### Computed shortest interatomic distance and density for crystals with the fcc structure

We calculate shortest interatomic distance and density for 8 crystals with the fcc structure with LDA, running the unnamed code, and list the results below.

| crystal | shortest distance (Å) | density (g/cm³) |
|---|---|---|
| Au | 2.86 | 19.7 |
| Cu | 2.49 | 9.7 |
| Al | 2.82 | 2.8 |
| Rh | 2.65 | 12.9 |
| Ag | 2.83 | 11.2 |
| Ir | 2.69 | 23.1 |
| Pt | 2.75 | 21.9 |
| Pd | 2.72 | 12.5 |

For this set, knowing the density tells us little about the shortest interatomic distance.